**Calculated volume per atom, effective hole mass, density and formation energy of crystals of space group P-4m2**

Volume per atom, effective hole mass, density and formation energy, calculated with r2SCAN in the unnamed code, for 12 crystals of space group P-4m2. Values are below.

```
crystal	volume per atom (Å³)	hole mass (mₑ)	density (g/cm³)	formation energy (eV/atom)
Cd2TeSe	31.9	0.21	5.6	-0.6496
Al6BiSb5	29.9	0.18	4.5	-0.2222
Zn2TeSe	25.6	0.26	5.5	-0.6844
Al3AgAs2Se2	23.8	0.42	4.3	-0.6685
Al3AuAs2Se2	23.6	0.36	5.1	-0.5809
Zr2HfTiSe8	23.4	0.25	6.2	-1.1558
Al3CuAs2Se2	22.2	0.50	4.2	-0.6834
Al2AsP	21.7	0.32	3.1	-0.6844
HfTiS4	19.4	0.34	5.1	-1.3286
Zr4Hf2Ni3Pt3Ge6	18.1	0.47	9.8	-0.9536
LuNbO4	11.2	1.53	8.2	-3.2217
TaAlO4	9.8	1.03	7.7	-2.9795
```

Largest value of formation energy is for Al6BiSb5 (-0.2222 eV/atom). Smallest is for LuNbO4 (-3.2217 eV/atom). Sorting by formation energy roughly sorts by volume per atom too. A higher formation energy mostly goes with a larger volume per atom. One case that does not fit: Al3AuAs2Se2 against Zn2TeSe. The formation energy of Al3AuAs2Se2 is higher (-0.5809 eV/atom against -0.6844 eV/atom). Its volume per atom is smaller (23.6 Å³ against 25.6 Å³). A further exception is Al2AsP versus Zr2HfTiSe8. Al2AsP has formation energy -0.6844 eV/atom and volume per atom 21.7 Å³. Zr2HfTiSe8 has formation energy -1.1558 eV/atom and volume per atom 23.4 Å³. The higher formation energy goes with the smaller volume per atom here too.